# Calculated band gap, mean nearest-neighbour distance, Debye temperature and Poisson's ratio, crystals that contain arsenic

This table holds band gap, mean nearest-neighbour distance, Debye temperature and Poisson's ratio of 13 crystals that contain arsenic. None of it is measured. I calculated everything with AM05 in SIESTA 5.4.2.

```
crystal,band gap (eV),mean nearest-neighbour distance (Å),elastic Debye temperature (K),Poisson's ratio
Al4AsP3 (P-4m2),1.32,2.3947,486.65,0.264
NbAs (I4_1md),0.00,2.6087,441.31,0.271
MoSiAs (P4/nmm),0.00,2.5524,474.81,0.279
MgZr2As3Cl (P4/mmm),0.00,2.6351,354.76,0.276
RbMg4As2P (P4/mmm),1.31,2.7905,253.92,0.260
BAsO4 (I-4),4.29,1.5210,485.61,0.205
YAs (rock salt),0.00,2.8804,358.56,0.227
MgSn2As2 (R-3m),0.00,2.7929,262.91,0.260
InAs (zinc blende),0.00,2.6589,238.48,0.287
K4HgAsP (R3m),0.98,2.9459,174.03,0.279
AlGaInAs3 (P3m1),0.26,2.4942,308.26,0.262
CsMg4As2P (P4/mmm),1.40,2.8018,282.93,0.207
AlGaIn2As4 (P-42m),0.25,2.5307,288.93,0.267
```

Crystals with a larger mean nearest-neighbour distance mostly have a lower Debye temperature. YAs and InAs go against this. YAs has the larger mean nearest-neighbour distance (2.8804 Å against 2.6589 Å), yet its Debye temperature is higher: 358.56 K against 238.48 K. I see one more departure in NbAs and AlGaInAs3. Although NbAs has the larger mean nearest-neighbour distance at 2.6087 Å (AlGaInAs3: 2.4942 Å), the Debye temperature of NbAs is higher, at 441.31 K compared with 308.26 K for AlGaInAs3. Calculations of this kind do not show whether all of these crystals can be made. Some exist only on paper.